We run PBE+D3 calculations in SIESTA on 7 films with (11-20) faces and collect their ionisation energy and electron affinity in the table below. Before these calculations, we relax the crystal structures with a different method, PBE.

| crystal | crystal structure | film | ionisation energy (eV) | electron affinity (eV) |
|---|---|---|---|---|
| Na6BiSb(11-20) | P-6m2 | 13.6 Å | 3.1 | 3.039 |
| NaLaSeO(11-20) | R3m | 16.0 Å | 3.6 | 1.738 |
| AlCuNCl(11-20) | P3m1 | 8.1 Å | 5.1 | 3.756 |
| AlInAs2(11-20) | R3m | 6.3 Å | 5.1 | 4.577 |
| GaInAsP(11-20) | P3m1 | 6.2 Å | 5.3 | 4.155 |
| Al5As4P(11-20) | R3m | 4.0 Å | 5.6 | 3.548 |
| AlGaO3(11-20) | R3c | 7.4 Å | 7.0 | 4.891 |

Ionisation energy and electron affinity tend to move together here: a higher ionisation energy usually comes with a larger electron affinity. Take Al5As4P(11-20) and AlInAs2(11-20). The ionisation energy of Al5As4P(11-20) is higher, 5.6 eV against 5.1 eV, but its electron affinity, 3.548 eV, is smaller than that of AlInAs2(11-20), 4.577 eV.

Of all these crystals, NaLaSeO(11-20) shows the smallest electron affinity at 1.738 eV, while AlGaO3(11-20) reaches 4.891 eV, the largest electron affinity here. The 4 crystals that contain aluminium have a mean electron affinity of 4.193 eV, and the others have one of 2.977 eV.